We ran SCAN calculations in GPAW 26.7.0 on 17 crystals that contain nitrogen, and what you see in the table are the resulting band gaps. Before these calculations, the crystal structures had already been relaxed with PBE. The mean atomic mass isn't something we calculated. It follows directly from the formula.

```
crystal            mean atomic mass (u)  band gap (eV)
MoN (WC type)                      55.0          0.000
Ni4N (Pm-3m)                       49.8          0.000
AlBi3N4 (P-43m)                    88.7          0.000
AlGa5Sb3N3 (Pm)                    65.2          0.000
TiMoCN (P3m1)                      42.5          0.000
AlGa2As2N (P3m1)                   55.0          0.000
Sn3N4 (Fd-3m)                      58.9          0.547
AlIn3N4 (C2/m)                     53.4          0.721
AlGaIn2N4 (P-42m)                  47.8          0.987
Y3AlN4 (P-43m)                     43.7          1.042
AlGaInN3 (P3m1)                    42.3          1.102
Al3InB2N6 (P3m1)                   25.1          1.319
ScGaN2 (R-3m)                      35.7          1.916
MgSiN2 (P3m1)                      20.1          1.967
ScInN2 (R-3m)                      46.9          2.316
GaAlN2 (P-4m2)                     31.2          3.202
Al5GaN6 (P31m)                     24.1          4.239
```

There's a tendency here in the other direction. Where the mean atomic mass is higher, the band gap is usually smaller. Not every crystal fits, though. AlIn3N4 has a mean atomic mass of 53.4 u against 42.5 u for TiMoCN, but its band gap, at 0.721 eV, is larger than the 0.000 eV of TiMoCN.

Some of these crystals exist only on paper, and calculations like these cannot tell us which of them can be made.